# Results for zinc-doped crystals: maximum gap near the Fermi level, substitution energy and maximum atomic spin moment

The table lists 6 zinc-doped crystals with their maximum gap near the Fermi level, substitution energy and maximum atomic spin moment. All values were calculated with PBE in VASP 6.6.1.

```
crystal   crystal structure                      defect  max. gap near the Fermi level (eV)  substitution energy (eV)  max. spin moment of an atom (μB)
ScAlMgO4                R3m  Zn-doped, cell of 28 atoms                                3.86                      5.53                             0.181
YAlO3                  R-3c  Zn-doped, cell of 40 atoms                                5.03                      6.39                             0.112
Al3InN4               P-43m  Zn-doped, cell of 32 atoms                                2.34                      1.05                             0.111
Al2O3                  R-3c  Zn-doped, cell of 40 atoms                                5.25                      6.10                             0.109
Al3GaO6                  Cm  Zn-doped, cell of 40 atoms                                3.69                      3.00                             0.098
Sc2CdS4                 I-4  Zn-doped, cell of 35 atoms                                2.36                      4.12                             0.092
```

The substitution energy ranges from 1.05 eV for Zn-doped Al3InN4 to 6.39 eV for Zn-doped YAlO3. The maximum gap near the Fermi level and the substitution energy tend to rise together. A larger maximum gap near the Fermi level usually comes with a higher substitution energy. An exception to the trend: Zn-doped Al2O3 has a larger maximum gap near the Fermi level than Zn-doped YAlO3 (5.25 eV against 5.03 eV), but a lower substitution energy (6.10 eV against 6.39 eV). A similar maximum gap near the Fermi level does not mean a similar substitution energy. Zn-doped Al3InN4 has 2.34 eV and Zn-doped Sc2CdS4 has 2.36 eV, but their substitution energies are 1.05 eV and 4.12 eV. All defects here are neutral. The energies refer to exchange of atoms with the pure elements.